This table holds 21 crystals of space group R-3m that contain platinum. The elastic constant C12, elastic constant C11 and elastic constant C33 shown for each were calculated with PET-OMat-S in UPET.

| crystal | C12 (GPa) | C11 (GPa) | C33 (GPa) |
|---|---|---|---|
| Na4PdPt | 16 | 31.50 | 29 |
| PtSn3Se2S6 | 22 | 67.31 | 92 |
| Pt4GeTe5 | 60 | 134.90 | 110 |
| Pt4GeSe5 | 83 | 152.14 | 114 |
| TiPtSi4 | 95 | 164.28 | 248 |
| Sc4GaPt3 | 99 | 175.79 | 185 |
| Cu6Pt | 111 | 255.35 | 247 |
| FePtSi4 | 121 | 203.31 | 240 |
| MnFe2Ni12Pt | 122 | 332.83 | 348 |
| Cu5Pt2 | 122 | 289.00 | 262 |
| FeCo2Pt4 | 141 | 349.63 | 334 |
| Ni2PdPt | 146 | 320.34 | 342 |
| Ni4Pt | 155 | 365.37 | 362 |
| AlCo4Ni2Pt | 157 | 309.72 | 351 |
| Ni2PtSi4 | 157 | 226.60 | 350 |
| CoNi6Pt | 163 | 320.77 | 377 |
| Ni2PtRu | 165 | 405.64 | 388 |
| MgPtO2 | 166 | 210.91 | 253 |
| MnAl2FePt4 | 174 | 205.39 | 258 |
| MnGa2Pt4Re | 188 | 235.94 | 195 |
| MnAl2Pt4Ru | 201 | 247.36 | 194 |

Of all entries, Ni2PtRu has the highest elastic constant C33, at 388 GPa, and Na4PdPt the lowest, at 29 GPa. I see a tendency for elastic constant C33 and elastic constant C11 to go up together, with some exceptions.

Among the exceptions I count TiPtSi4 and MnAl2Pt4Ru. Here the crystal with the higher elastic constant C33, TiPtSi4 (248 GPa against 194 GPa), has the lower elastic constant C11 (164.28 GPa against 247.36 GPa). I split the table into the 7 crystals that contain nickel and the remaining ones. Their mean elastic constants C33 are 360 GPa and 197 GPa.